Formation energy and band gap of crystals that contain lead

Using Quantum ESPRESSO with PBEsol, formation energy and band gap were calculated for 17 crystals that contain lead. The table gives the results. Unlike the other columns, the mean atomic mass needs no calculation, only the formula.

```json
[
  {"crystal": "BaPbIClF2", "structure": "Pm", "formation energy (eV/atom)": -2.4152, "band gap (eV)": 3.34, "mean atomic mass (u)": 90.81},
  {"crystal": "Pb2TeSeO6", "structure": "Pm", "formation energy (eV/atom)": -1.0596, "band gap (eV)": 2.49, "mean atomic mass (u)": 71.70},
  {"crystal": "HfPbO3", "structure": "cubic perovskite", "formation energy (eV/atom)": -2.6035, "band gap (eV)": 2.40, "mean atomic mass (u)": 86.74},
  {"crystal": "ZrSnPb2O6", "structure": "P4mm", "formation energy (eV/atom)": -2.0121, "band gap (eV)": 2.33, "mean atomic mass (u)": 72.03},
  {"crystal": "Zr2SnPb3O9", "structure": "P4mm", "formation energy (eV/atom)": -2.1868, "band gap (eV)": 2.27, "mean atomic mass (u)": 71.12},
  {"crystal": "Y2ZrPbO6", "structure": "R32", "formation energy (eV/atom)": -2.8482, "band gap (eV)": 1.94, "mean atomic mass (u)": 57.22},
  {"crystal": "CsNaPb2I6", "structure": "P4/mmm", "formation energy (eV/atom)": -1.0005, "band gap (eV)": 1.21, "mean atomic mass (u)": 133.17},
  {"crystal": "SrPbO2", "structure": "Pma2", "formation energy (eV/atom)": -1.9663, "band gap (eV)": 1.16, "mean atomic mass (u)": 81.70},
  {"crystal": "MgPb2S3", "structure": "Immm", "formation energy (eV/atom)": -0.8172, "band gap (eV)": 0.57, "mean atomic mass (u)": 89.15},
  {"crystal": "Pb2TeS", "structure": "C2/m", "formation energy (eV/atom)": -0.4313, "band gap (eV)": 0.41, "mean atomic mass (u)": 143.51},
  {"crystal": "NbVGa2Pb4O12", "structure": "I4/mmm", "formation energy (eV/atom)": -1.8334, "band gap (eV)": 0.25, "mean atomic mass (u)": 65.20},
  {"crystal": "LiPb", "structure": "Fdd2", "formation energy (eV/atom)": -0.2357, "band gap (eV)": 0.00, "mean atomic mass (u)": 107.07},
  {"crystal": "SiPb2C2", "structure": "R3m", "formation energy (eV/atom)": 1.3357, "band gap (eV)": 0.00, "mean atomic mass (u)": 93.30},
  {"crystal": "Zr3Cu4Pb2", "structure": "P-62m", "formation energy (eV/atom)": -0.1315, "band gap (eV)": 0.00, "mean atomic mass (u)": 104.70},
  {"crystal": "Pb11Bi", "structure": "Pmm2", "formation energy (eV/atom)": -0.0176, "band gap (eV)": 0.00, "mean atomic mass (u)": 207.35},
  {"crystal": "K2SnPbH6", "structure": "P4/mmm", "formation energy (eV/atom)": 0.0570, "band gap (eV)": 0.00, "mean atomic mass (u)": 41.02},
  {"crystal": "SnPbTeO2", "structure": "I4mm", "formation energy (eV/atom)": -0.8964, "band gap (eV)": 0.00, "mean atomic mass (u)": 97.10}
]
```

Crystals with a higher formation energy mostly have a smaller band gap, though not in every case. Not every pair fits. Pb2TeSeO6 has −1.0596 eV/atom for the formation energy and Y2ZrPbO6 has −2.8482 eV/atom, but the band gap of Pb2TeSeO6 (2.49 eV) is larger than that of Y2ZrPbO6 (1.94 eV).